Using UPET with PET-MAD-S 1.6+D3(BJ), we obtained the density, mean nearest-neighbour distance and formation energy of 9 crystals that contain tin, listed in the table below. No calculation was needed for the mean atomic mass, which follows from the formula.

| crystal | mean atomic mass (u) | density (g/cm³) | mean nearest-neighbour distance (Å) | formation energy (eV/atom) |
|---|---|---|---|---|
| W2SnSe2S4 (Cm) | 85.84 | 6.91 | 2.4611 | −0.57 |
| ZnSnN2 (R3m) | 53.03 | 6.57 | 2.0321 | −0.06 |
| ZnSnN2 (P3m1) | 53.03 | 6.56 | 2.0339 | −0.07 |
| Cs2SnI6 (Fm-3m) | 127.33 | 4.91 | 3.1444 | −1.34 |
| TiSn4Se2S8 (P3m1) | 62.48 | 4.55 | 2.5630 | −0.74 |
| Zn2GeSnS6 (R3) | 51.45 | 4.53 | 2.3916 | −0.54 |
| SnS2 (P6_3mc) | 60.94 | 4.41 | 2.5704 | −0.60 |
| TiSn4S10 (C2/m) | 56.22 | 4.19 | 2.5244 | −0.78 |
| SnH22C16Br6N2F2 (P-1) | 17.93 | 2.41 | 1.3271 | −0.35 |

The formation energy is highest for ZnSnN2 (R3m) at −0.06 eV/atom and lowest for Cs2SnI6 at −1.34 eV/atom. The mean nearest-neighbour distance and the formation energy tend to move in opposite directions. Where the mean nearest-neighbour distance is larger, the formation energy is mostly lower. An exception appears between SnS2 (mean nearest-neighbour distance 2.5704 Å, formation energy −0.60 eV/atom) and TiSn4S10 (mean nearest-neighbour distance 2.5244 Å, formation energy −0.78 eV/atom). The mean nearest-neighbour distance is larger for SnS2, but its formation energy is higher. The mean formation energy is −0.16 eV/atom for the 3 crystals that contain nitrogen and −0.76 eV/atom for the remaining ones.